All values below are calculated results, not measurements: density, mean nearest-neighbour distance, formation energy and minimum direct gap of 7 crystals of space group Pmn2_1 that contain oxygen, obtained with r2SCAN using VASP 6.6.1.

```
crystal    density (g/cm³)  mean nearest-neighbour distance (Å)  formation energy (eV/atom)  minimum direct gap (eV)
CuAgSb2O4             6.76                                 2.03                       -0.87                     0.26
CdSeO4                5.19                                 1.75                       -1.00                     3.02
CdSnO2                6.84                                 2.25                       -1.15                     1.06
InHO2                 6.11                                 1.43                       -1.60                     2.54
YTi2AuO6              6.65                                 1.95                       -2.86                     1.54
YTi2AgO6              5.74                                 1.99                       -3.02                     1.76
YTi2CuO6              5.19                                 1.93                       -3.05                     0.88
```

The mean nearest-neighbour distance of CdSnO2 is the largest in the set (2.25 Å), and that of InHO2 is the smallest (1.43 Å). In most cases, the crystal with the larger mean nearest-neighbour distance also has the higher density.

Compare YTi2CuO6 with InHO2: mean nearest-neighbour distance 1.93 Å against 1.43 Å, so YTi2CuO6 has the larger mean nearest-neighbour distance. Its density, 5.19 g/cm³, is still lower than the 6.11 g/cm³ of InHO2. For YTi2CuO6 1.93 Å, YTi2AgO6 1.99 Å, YTi2AuO6 1.95 Å, where one element moves down its group, mean nearest-neighbour distance changes direction along the way.